The following table gives the volume per atom and density for 7 crystals of three elements. The values are results of PBE calculations run in VASP 6.6.1. No calculation is involved in the mean atomic mass, which is fixed by the chemical formula.

| crystal | structure | volume per atom (Å³) | density (g/cm³) | mean atomic mass (u) |
|---|---|---|---|---|
| KTmI4 | R-3m | 41.4 | 4.79 | 119 |
| NdTl2P3 | P-62m | 30.7 | 5.82 | 108 |
| LuHfO2 | I4/mcm | 15.2 | 10.56 | 96 |
| NaTlS2 | P-4m2 | 28.9 | 4.19 | 73 |
| ScSb2P3 | P6mm | 21.5 | 4.91 | 64 |
| Zr2CuSi2 | P4/mmm | 20.3 | 4.93 | 60 |
| Zn3AsN | Pm-3m | 14.6 | 6.50 | 57 |

The crystals LuHfO2 and NaTlS2 mark the two ends of the range in density, with 10.56 g/cm³ and 4.19 g/cm³, respectively. As a rule, though not without exceptions, a larger volume per atom is accompanied by a lower density. A counterexample is provided by NdTl2P3 and ScSb2P3. The former has the larger volume per atom, 30.7 Å³ as opposed to 21.5 Å³, but the higher density, 5.82 g/cm³ as opposed to 4.91 g/cm³. Although the atoms of NdTl2P3 occupy more volume than those of ScSb2P3, NdTl2P3 has the higher density. This follows entirely from the mean atomic mass, which is 108 u for NdTl2P3 and 64 u for ScSb2P3.